The table below lists the density and effective electron mass of 10 crystals that contain oxygen, calculated with r2SCAN in the unnamed code.

| crystal | structure | density (g/cm³) | electron mass (mₑ) |
|---|---|---|---|
| Lu2TaN3O | Immm | 10.6 | 0.243 |
| ScBiO3 | I4/mcm | 7.7 | 0.322 |
| Sr2HfSnO6 | P4/mmm | 6.9 | 0.332 |
| NbIn2SbO8 | Cm | 5.6 | 0.382 |
| Ba3In2Se3O3 | Imm2 | 5.5 | 0.413 |
| SrNiO3 | P6_3/mmc | 5.4 | 1.371 |
| ScAlSb2O6 | R3m | 5.2 | 0.518 |
| Cs12Br5Cl3O2 | R32 | 3.8 | 0.403 |
| MgSiO3 | P2_1/c | 3.2 | 0.436 |
| Si4Ge3CO16 | C2 | 3.1 | 0.552 |

Crystals with a higher density tend to have a smaller effective electron mass, though not without exceptions. The rule does not hold for every pair. Although SrNiO3 has the higher density (5.4 g/cm³, compared with 3.2 g/cm³ for MgSiO3), its effective electron mass of 1.371 mₑ is larger than the 0.436 mₑ of MgSiO3. SrNiO3 has the largest effective electron mass in the set, at 1.371 mₑ, while the smallest effective electron mass belongs to Lu2TaN3O, at 0.243 mₑ.